# Computed maximum shift of a host atom and defect formation energy of point defects in crystals that contain carbon

Here 9 point defects in crystals that contain carbon appear with their maximum shift of a host atom and defect formation energy, each computed with LDA using VASP 6.6.1.

| crystal | crystal structure | defect | max. shift of a host atom (Å) | defect formation energy (eV) |
|---|---|---|---|---|
| ZrHfCN | R3m | Zr vacancy, cell of 27 atoms | 0.124 | 6.0 |
| TaNbC2 | P4/mmm | Nb vacancy, cell of 31 atoms | 0.065 | 5.0 |
| Ta3Nb2C5 | C2/m | Ta-on-Nb antisite, cell of 30 atoms | 0.013 | 0.0 |
| VBC | P-6m2 | B interstitial, cell of 37 atoms | 0.709 | 2.7 |
| Si5Ge2C3 | R3m | C-on-Si antisite (site 5 of 5), cell of 30 atoms | 0.253 | 4.2 |
| Hf3TiC4 | R-3m | Hf vacancy (site 1 of 2), cell of 31 atoms | 0.080 | 10.0 |
| Mo2BC | R-3m | B vacancy, cell of 27 atoms | 0.114 | 0.0 |
| HfC | rock salt | Hf vacancy, cell of 31 atoms | 0.091 | 9.7 |
| TiC | zinc blende | Ti vacancy, cell of 31 atoms | 0.347 | 8.3 |

The maximum shift of a host atom peaks at 0.709 Å for the B interstitial in VBC and bottoms out at 0.013 Å for the Ta-on-Nb antisite in Ta3Nb2C5. Knowing the defect formation energy tells us little about the maximum shift of a host atom here.